Below are 18 crystals that contain cadmium. The columns give their band gap and mean nearest-neighbour distance. These values come from PBEsol calculations in the unnamed code. Mean atomic mass is taken from the formula. It is not part of the computed results.

| crystal | mean atomic mass (u) | band gap (eV) | mean nearest-neighbour distance (Å) |
|---|---|---|---|
| CdPb2Te2Se (I4/mmm) | 143 | 0.000 | 2.8616 |
| Cd2Pt (antifluorite) | 140 | 0.000 | 2.7398 |
| CdSnSbI (Pmmn) | 120 | 0.000 | 3.0591 |
| MnCd3Te4 (P-43m) | 113 | 0.542 | 2.7326 |
| Cd2TeSe (R-3m) | 108 | 0.000 | 2.8750 |
| Cd6Hg2Se5S3 (R3m) | 98 | 0.000 | 2.7583 |
| CdHgS2 (P3m1) | 94 | 0.172 | 2.5299 |
| CdHgO2 (P4/mmm) | 86 | 0.000 | 2.3774 |
| CdCu2SnSe4 (I-42m) | 84 | 0.000 | 2.4477 |
| MgCdSe2 (P-4m2) | 74 | 1.422 | 2.5867 |
| Zn2CdHgS4 (Pm) | 72 | 0.762 | 2.3698 |
| Cd2AsP3 (C2) | 65 | 0.625 | 2.3490 |
| ZrHfCd2O6 (Fm-3m) | 59 | 0.000 | 2.2041 |
| CdWF6 (R-3) | 51 | 0.647 | 2.0549 |
| Zn2CdO3 (P3m1) | 49 | 0.000 | 1.9912 |
| Al3Cd (P-6m2) | 48 | 0.000 | 2.8455 |
| Mg2CdS3 (Cc) | 43 | 2.447 | 2.4567 |
| Mg3Cd2O5 (Immm) | 38 | 1.383 | 2.1395 |

The largest mean nearest-neighbour distance belongs to CdSnSbI, with 3.0591 Å. The smallest belongs to Zn2CdO3, with 1.9912 Å. The mean atomic mass mostly grows with the mean nearest-neighbour distance. A few crystals may break this pattern. An exception: Al3Cd has a mean nearest-neighbour distance of 2.8455 Å, above the 2.3774 Å of CdHgO2. Its mean atomic mass, 48 u, is lower than the 86 u of CdHgO2.

Measured band gaps are usually larger than those from PBEsol.